Calculations with PBEsol in SIESTA were carried out for 8 crystals of space group P-3m1. The table lists the resulting bulk modulus, mean nearest-neighbour distance and density. The mean atomic mass listed was obtained from the formula of each crystal.

| crystal | mean atomic mass (u) | bulk modulus (GPa) | mean nearest-neighbour distance (Å) | density (g/cm³) |
|---|---|---|---|---|
| SnPb2S3 | 105 | 60.43 | 2.93 | 6.84 |
| LiAg2 | 74 | 74.98 | 2.73 | 7.70 |
| Zr2NbO6 | 41 | 262.19 | 2.17 | 6.41 |
| Mg3As2 | 45 | 58.50 | 2.69 | 3.46 |
| Y2S3 | 55 | 73.60 | 2.70 | 4.02 |
| Mg3Bi2 | 98 | 39.94 | 2.98 | 5.79 |
| SnPb2Se3 | 128 | 53.98 | 3.04 | 7.50 |
| Y2Se3 | 83 | 61.76 | 2.83 | 5.28 |

The mean nearest-neighbour distance was largest for SnPb2Se3 (3.04 Å) and smallest for Zr2NbO6 (2.17 Å). Crystals with a higher mean atomic mass generally had a larger mean nearest-neighbour distance as well. Against the tendency, SnPb2S3 shows a higher mean atomic mass than Mg3Bi2 (105 u vs. 98 u), while its mean nearest-neighbour distance is smaller (2.93 Å vs. 2.98 Å).